# Calculated surface energy and mean nearest-neighbour distance of films that contain hafnium

We calculate the surface energy and mean nearest-neighbour distance of 19 films that contain hafnium with MACE-MPA-0, using MACE 0.3.16, and collect the values in the table below.

```
crystal,crystal structure,film,surface energy (J/m²),mean nearest-neighbour distance (Å)
HfCu2Se3(110),C2/m,7.5 Å,0.445,2.413
HfGeSe(100),P4/nmm,3.7 Å,0.689,2.652
HfTiO4(100),P-42_1m,4.7 Å,0.794,1.870
ZrHf4N5(010),Immm,6.8 Å,1.425,2.226
HfGaAu(11-20),P-6m2,8.9 Å,1.494,2.697
ZrHfO4(010),Pmmn,5.4 Å,1.583,2.112
Hf4CN(010),Cmmm,7.5 Å,1.959,2.191
HfTa2C3(010),Immm,9.0 Å,1.990,2.191
HfW(100),Cmmm,6.7 Å,2.131,2.736
ZrHfN2(11-20),P-6m2,4.7 Å,2.239,2.123
Hf2CO(10-10),R-3m,3.7 Å,2.283,2.105
HfN(110),rock salt,12.7 Å,2.383,2.212
ZrHf2CN2(10-10),P-3m1,5.6 Å,2.698,2.091
HfReSi(10-10),P-62m,6.0 Å,2.785,2.547
HfNbC2(11-20),R-3m,8.0 Å,2.872,2.176
Hf2TiWC4(010),C2/m,7.9 Å,2.966,2.126
HfB2(11-20),P6/mmm,6.3 Å,2.986,1.959
ZrHfC2(11-20),P-6m2,8.3 Å,3.029,2.244
ZrHf2C3(10-10),P-3m1,11.3 Å,3.599,2.228
```

The largest mean nearest-neighbour distance belongs to HfW(100) (2.736 Å), the smallest to HfTiO4(100) (1.870 Å). Across these crystals, knowing the mean nearest-neighbour distance tells little about the surface energy. ZrHf4N5(010) and ZrHfC2(11-20) have nearly the same mean nearest-neighbour distance (2.226 Å and 2.244 Å) but clearly different values of the surface energy (1.425 J/m² and 3.029 J/m²).